**Crystals with the zinc-blende structure and their lattice parameter a, Fermi velocity and band gap**

This table holds calculated values for 9 crystals with the zinc-blende structure. It gives their lattice parameter a, Fermi velocity and band gap. AM05 in VASP was used. AM05 tends to give band gaps below the measured ones.

\begin{tabular}{lrrr}
\hline
crystal & a (Å) & mean Fermi velocity (×10⁵ m/s) & band gap (eV) \\
\hline
PtSi & 5.37 & 9.571 & 0.000 \\
RhGe & 5.44 & 8.430 & 0.000 \\
GePb & 6.37 & 8.029 & 0.000 \\
TaC & 4.79 & 6.979 & 0.000 \\
InGe & 6.14 & 6.876 & 0.000 \\
CuSe & 5.41 & 5.405 & 0.000 \\
MoC & 4.64 & 3.949 & 0.000 \\
NbN & 4.75 & 3.719 & 0.000 \\
MnN & 4.21 & 1.391 & 0.000 \\
\hline
\end{tabular}

The lattice parameter a ranges from 4.21 Å for MnN to 6.37 Å for GePb. The lattice parameter a and the Fermi velocity tend to rise together. A larger lattice parameter a mostly goes with a higher Fermi velocity. The tendency does not hold for InGe and PtSi. The lattice parameter a of InGe is larger (6.14 Å, against 5.37 Å for PtSi). Its Fermi velocity is lower (6.876 ×10⁵ m/s, against 9.571 ×10⁵ m/s). For PtSi, the lattice parameter a is 5.37 Å and the Fermi velocity is 9.571 ×10⁵ m/s. For CuSe, they are 5.41 Å and 5.405 ×10⁵ m/s. So the lattice parameter a matches closely, but the Fermi velocity clearly differs.